Computed maximum zone-centre phonon frequency without LO shift and volume per atom for a set of crystals that contain indium

The table holds maximum zone-centre phonon frequency without LO shift and volume per atom for 15 crystals that contain indium. The values come from LDA calculations run in CP2K. No calculation lies behind the mean atomic mass. The formula fixes it.

| crystal | mean atomic mass (u) | max. phonon at Γ, no LO shift (cm⁻¹) | volume per atom (Å³) |
|---|---|---|---|
| AlInO3 (R3c) | 38.0 | 687.6 | 9.963 |
| InPO3 (R3m) | 38.8 | 1027.2 | 11.380 |
| In3BN4 (P-43m) | 51.4 | 697.1 | 12.225 |
| TiInP2 (P4/mmm) | 56.2 | 323.7 | 17.643 |
| GaInSbN (P3m1) | 80.1 | 547.5 | 20.982 |
| Ga3In2As5 (I-4m2) | 81.3 | 268.3 | 24.314 |
| Al2In2SbP3 (Pm) | 62.3 | 380.6 | 24.326 |
| AlIn2As3 (P3m1) | 80.2 | 356.4 | 25.773 |
| Ga3InSb3As (Cm) | 95.5 | 248.2 | 27.712 |
| GaInTe2 (I4/mcm) | 109.9 | 223.2 | 28.143 |
| GaInTeSe (P3m1) | 97.8 | 259.0 | 28.730 |
| InSbTe2Se (P2_1/m) | 114.2 | 178.2 | 28.784 |
| AlGaIn2Bi2As2 (Pmm2) | 111.8 | 310.1 | 28.958 |
| In2Te3 (Cmc2_1) | 122.5 | 189.7 | 32.514 |
| InI (Cmcm) | 120.9 | 93.7 | 33.620 |

Of all entries, InPO3 has the highest maximum zone-centre phonon frequency without LO shift, at 1027.2 cm⁻¹, and InI the lowest, at 93.7 cm⁻¹. On the whole, as mean atomic mass rises, maximum zone-centre phonon frequency without LO shift falls, with some departures. The tendency fails for AlGaIn2Bi2As2 and Ga3InSb3As. Although AlGaIn2Bi2As2 has the higher mean atomic mass (111.8 u against 95.5 u), its maximum zone-centre phonon frequency without LO shift is higher (310.1 cm⁻¹ against 248.2 cm⁻¹). Mean maximum zone-centre phonon frequency without LO shift: 577.2 cm⁻¹ for the 3 crystals that contain phosphorus, 338.2 cm⁻¹ for the rest.